Calculated density and volume per atom of crystals of two elements

Calculations with PET-OMat-S+D3(BJ), run in UPET, provide the density and volume per atom of the 15 crystals of two elements below.

```
crystal     structure  density (g/cm³)  volume per atom (Å³)
SrTe        rock salt             4.92                  36.3
InI              Cmcm             5.61                  35.8
PBr3             P6_3             3.38                  33.2
SiSe2          P6_222             3.27                  31.5
AuBr         P4_2/ncm             8.46                  27.2
BeBr2            Ibam             3.55                  26.3
Sr2S3          I4_1md             3.70                  24.3
Na2S     antifluorite             1.94                  22.3
AlS            P6_3mc             2.30                  21.3
BSb       zinc blende             6.18                  17.8
SnO2             C2/m             5.81                  14.4
CeO2         fluorite             7.13                  13.4
PtF4             Fdd2             6.93                  13.0
ScN           WC type             4.24                  11.5
Al2O3            Pbcn             4.03                   8.4
```

The density ranges from 1.94 g/cm³ for Na2S to 8.46 g/cm³ for AuBr. Knowing the density of a crystal here says little about its volume per atom. Density follows from two quantities: the mean atomic mass and the volume per atom. Dividing the first, in u, by the second, in Å³, and multiplying by 1.6605 yields g/cm³. The 3 crystals that contain sulfur have a mean density of 2.65 g/cm³, the others a mean of 5.29 g/cm³.